Each row of the table belongs to one of 9 films that contain calcium and shows its ionisation energy, minimum direct gap, surface energy and mean nearest-neighbour distance, as VASP 6.6.1 calculates them with PBE.

<table>
<tr><th>crystal</th><th>crystal structure</th><th>film</th><th>ionisation energy (eV)</th><th>minimum direct gap (eV)</th><th>surface energy (J/m²)</th><th>mean nearest-neighbour distance (Å)</th></tr>
<tr><td>SrCaSi(001)</td><td>Pnma</td><td>9.1 Å</td><td>2.5</td><td>0.255</td><td>0.62</td><td>3.0380</td></tr>
<tr><td>CaSe(001)</td><td>rock salt</td><td>14.7 Å</td><td>4.8</td><td>2.189</td><td>0.37</td><td>2.9495</td></tr>
<tr><td>SrCa2BiP(110)</td><td>P4/mmm</td><td>12.3 Å</td><td>3.6</td><td>0.554</td><td>0.38</td><td>2.9308</td></tr>
<tr><td>Ca4AsPI2(010)</td><td>C2/m</td><td>8.7 Å</td><td>3.9</td><td>1.381</td><td>0.65</td><td>2.9025</td></tr>
<tr><td>CaZn2Sb2(11-20)</td><td>P-3m1</td><td>6.7 Å</td><td>4.1</td><td>0.682</td><td>0.47</td><td>2.7779</td></tr>
<tr><td>Ca3Se2S(11-20)</td><td>P-6m2</td><td>4.1 Å</td><td>5.4</td><td>2.561</td><td>0.54</td><td>2.7456</td></tr>
<tr><td>CaF2(111)</td><td>fluorite</td><td>9.6 Å</td><td>8.0</td><td>6.798</td><td>0.37</td><td>2.3805</td></tr>
<tr><td>Ca3BN3(110)</td><td>P4/mmm</td><td>12.6 Å</td><td>2.8</td><td>0.752</td><td>0.58</td><td>1.8980</td></tr>
<tr><td>KCaCO3F(11-20)</td><td>P-6m2</td><td>12.9 Å</td><td>5.7</td><td>3.938</td><td>0.42</td><td>1.7855</td></tr>
</table>

In most cases, a crystal with a larger minimum direct gap also shows a higher ionisation energy. Ca4AsPI2(010) runs against this tendency: its minimum direct gap is larger than that of CaZn2Sb2(11-20) (1.381 eV against 0.682 eV), yet its ionisation energy is lower (3.9 eV against 4.1 eV). Of all entries, CaF2(111) has the largest minimum direct gap, at 6.798 eV, and SrCaSi(001) the smallest minimum direct gap, at 0.255 eV.